# Minimum optical phonon frequency, density and maximum zone-centre phonon frequency without LO shift in a set of crystals that contain bismuth

For this part of the report we calculated the minimum optical phonon frequency, density and maximum zone-centre phonon frequency without LO shift of 13 crystals that contain bismuth using CHGNet 0.3.0 in the chgnet package, and the results are collected in the table.

| crystal | structure | min. optical phonon at Γ (cm⁻¹) | density (g/cm³) | max. phonon at Γ, no LO shift (cm⁻¹) |
|---|---|---|---|---|
| AlTlBi2O6 | P4/mmm | -307.00 | 9.187 | 854 |
| LuAlBi2O6 | P4/mmm | -272.16 | 9.076 | 815 |
| YAlBi2O6 | P4/mmm | -315.81 | 7.612 | 807 |
| VRuBi2O6 | P4/mmm | -225.43 | 8.884 | 707 |
| LaAl2BiO6 | I-42m | -104.02 | 7.440 | 702 |
| SrFeSnBiO6 | F-43m | -219.99 | 6.801 | 678 |
| SrFePbBiO6 | F-43m | -176.38 | 7.784 | 604 |
| AlCoBi2O6 | P4/mmm | -189.01 | 9.002 | 563 |
| La2TiBiO6 | R3 | 83.71 | 6.555 | 448 |
| LaRu2BiO6 | R32 | -396.04 | 8.479 | 389 |
| Ga4BiAs3 | Pmm2 | 31.03 | 5.719 | 171 |
| RhBi | NiAs type | 45.62 | 12.030 | 142 |
| GdPtBi | half-Heusler | 71.41 | 11.843 | 87 |

Comparing the density with the minimum optical phonon frequency does not show a clear pattern for these crystals. The highest density we found belongs to RhBi, at 12.030 g/cm³. The lowest belongs to Ga4BiAs3, at 5.719 g/cm³. We split the table into the 10 crystals that contain oxygen and the others. The mean density is 8.082 g/cm³ for the first group and 9.864 g/cm³ for the second. The phonon table uses negative numbers for imaginary frequencies. Where one of these shows up, the structure is not stable in this form.